## Calculated mean nearest-neighbour distance and minimum direct gap of crystals that contain strontium

The table below lists the mean nearest-neighbour distance and minimum direct gap of 11 crystals that contain strontium, calculated with AM05 in VASP 6.6.1. The mean atomic mass is derived from the formula alone and does not come from the calculations.

| crystal | structure | mean nearest-neighbour distance (Å) | mean atomic mass (u) | minimum direct gap (eV) |
|---|---|---|---|---|
| SrMgSe2 | P4/mmm | 2.96 | 67.47 | 0.9 |
| SrTi2SnO6 | P4/mmm | 2.11 | 39.81 | 1.6 |
| SrSnO3 | cubic perovskite | 2.20 | 50.87 | 2.1 |
| BaSrZrTiO6 | P4mm | 2.14 | 46.00 | 2.2 |
| Sr2ZrTiO6 | P4mm | 2.10 | 41.03 | 2.3 |
| SrTiO3 | P4mm | 2.07 | 36.70 | 2.3 |
| Sr2MgWO6 | Fm-3m | 2.11 | 47.94 | 2.9 |
| Sr2ZrSnO6 | P4/mmm | 2.21 | 48.12 | 3.0 |
| SrHf2PbO6 | P4/mmm | 2.22 | 74.78 | 3.6 |
| Sr2ZrHfO6 | P4/mmm | 2.22 | 54.09 | 3.7 |
| SrF2 | fluorite | 2.51 | 41.87 | 7.1 |

A larger mean nearest-neighbour distance generally goes together with a higher mean atomic mass in this table. The tendency does not hold for SrF2 and SrSnO3. Although the mean nearest-neighbour distance of SrF2 is larger (2.51 Å, compared with 2.20 Å), its mean atomic mass of 41.87 u is lower than the 50.87 u of SrSnO3. Sr2ZrSnO6 and SrHf2PbO6 have nearly the same mean nearest-neighbour distance (2.21 Å and 2.22 Å) but clearly different values of the mean atomic mass (48.12 u and 74.78 u).